### Poisson's ratio and volume per atom of crystals of space group Cmcm that contain oxygen

For 17 crystals of space group Cmcm that contain oxygen, Poisson's ratio and volume per atom were computed using PBEsol in the unnamed plane-wave code, and the results are collected below.

| crystal | Poisson's ratio | volume per atom (Å³) |
|---|---|---|
| NiMoO4 | 0.2503 | 12.25 |
| BaMgSO | 0.2539 | 19.84 |
| SrBiIO2 | 0.2660 | 22.48 |
| Al2SiO5 | 0.2675 | 9.29 |
| SrBiBrO2 | 0.2812 | 20.64 |
| TiAl2O5 | 0.2816 | 10.16 |
| BaInIO2 | 0.2888 | 25.17 |
| Li2CrO4 | 0.2902 | 10.64 |
| BaZnO2 | 0.2965 | 15.14 |
| MoO3 | 0.2967 | 14.10 |
| CaSeO4 | 0.2977 | 13.88 |
| Al2SnO5 | 0.3001 | 11.02 |
| K2CrO4 | 0.3104 | 17.65 |
| WO3 | 0.3149 | 13.92 |
| YBiSeO2 | 0.3196 | 17.59 |
| SrBiClO2 | 0.3362 | 19.54 |
| MgVO3 | 0.3639 | 13.86 |

At 25.17 Å³, the volume per atom of BaInIO2 is the largest in the set, while Al2SiO5 sits at the bottom with 9.29 Å³. The Poisson's ratio and the volume per atom do not follow each other in any clear way here. Averaged over the 3 crystals that contain aluminium, the volume per atom is 10.16 Å³, against 16.91 Å³ for the rest. For NiMoO4 the Poisson's ratio is 0.2503 and for BaMgSO it is 0.2539, nearly equal. The volume per atom, however, is 12.25 Å³ for NiMoO4 and 19.84 Å³ for BaMgSO.